**Crystals of space group R-3: band gaps**

We calculated the band gaps of 6 crystals of space group R-3 with r2SCAN, using VASP. The table shows the results. The column for mean atomic mass follows from the formula of each crystal and does not depend on the calculations.

```
crystal  band gap (eV)  mean atomic mass (u)
GaH3O3            4.92                 17.25
Al2O3             6.96                 20.39
InH3O3            3.57                 23.69
Si                0.00                 28.09
S                 2.21                 32.06
Se                1.72                 78.97
```

The band gap ranges from 0.00 eV for Si to 6.96 eV for Al2O3. As a tendency, the mean atomic mass decreases as the band gap increases, so crystals with a larger band gap mostly show a lower mean atomic mass. Compared with GaH3O3, Al2O3 has a larger band gap (6.96 eV against 4.92 eV) but a higher mean atomic mass (20.39 u against 17.25 u), which runs against the trend.